### Calculated values of change in volume per atom and density of states near the Fermi level across point defects in crystals that contain zirconium

This table collects the calculated change in volume per atom and density of states near the Fermi level of 8 point defects in crystals that contain zirconium. CP2K 2026.2 serves for all calculations, which use optB88-vdW.

```
crystal      crystal structure                                                               defect  change in volume (%)  DOS within 0.4 eV of the Fermi level (states/eV per atom)
ZrTiSe4                   P2/m  La-doped, +2.4% biaxial strain in the (100) plane, cell of 24 atoms                   0.4                                                      0.229
Zr2Hf3Te5S5               P3m1                                                               25% Sc                  -0.3                                                      0.241
ZrHf2CN2                  I4mm                                                               10% Ti                  -0.8                                                      0.254
Zr2CN                     R-3m                                                              14.3% B                   0.8                                                      0.257
ZrTiSi4                   F222                                                                25% W                  -1.1                                                      0.305
Zr2HfN3                   Immm                                                              6.67% O                   0.1                                                      0.335
Zr5HfN6                  P-6m2                                                              16.7% B                   3.3                                                      0.373
ZrInFeCo                 F-43m                                                               25% Ta                  -1.5                                                      0.748
```

Zr5HfN6 with 16.7% B has the largest change in volume per atom in the table (3.3 %), and ZrInFeCo with 25% Ta has the smallest change in volume per atom (-1.5 %). We find no clear trend linking the density of states near the Fermi level to the change in volume per atom across these crystals. Averaged over the 4 crystals that contain nitrogen, the change in volume per atom is 0.8 %. The other crystals give a mean of -0.6 %.